For 9 crystals of space group Ia-3 that contain oxygen I calculated volume per atom, density and band gap with PBEsol. The runs were done in VASP, and the results are in the table. The average atomic mass column is taken from the chemical formula, not computed.

| crystal | volume per atom (Å³) | mean atomic mass (u) | density (g/cm³) | band gap (eV) |
|---|---|---|---|---|
| Co2O3 | 8.60 | 33.2 | 6.403 | 0.2 |
| V2O3 | 10.03 | 30.0 | 4.961 | 0.0 |
| Gd2O3 | 15.43 | 72.5 | 7.802 | 2.9 |
| La2O3 | 17.92 | 65.2 | 6.038 | 3.4 |
| Sc2O3 | 11.79 | 27.6 | 3.884 | 3.8 |
| Al2O3 | 8.84 | 20.4 | 3.829 | 5.3 |
| Y2O3 | 14.64 | 45.2 | 5.121 | 4.1 |
| Mn2O3 | 10.32 | 31.6 | 5.079 | 0.0 |
| Ga2O3 | 10.05 | 37.5 | 6.196 | 2.4 |

The volume per atom of La2O3 is the largest in the set (17.92 Å³), and that of Co2O3 is the smallest (8.60 Å³). As a rule, mean atomic mass and volume per atom go up together here: a higher mean atomic mass mostly comes with a larger volume per atom. Compare Co2O3 with Sc2O3: mean atomic mass 33.2 u against 27.6 u, so Co2O3 has the higher mean atomic mass. Its volume per atom, 8.60 Å³, is still smaller than the 11.79 Å³ of Sc2O3. In the series Sc2O3 11.79 Å³, Y2O3 14.64 Å³, La2O3 17.92 Å³, only one element changes, down a group, and volume per atom increases each time.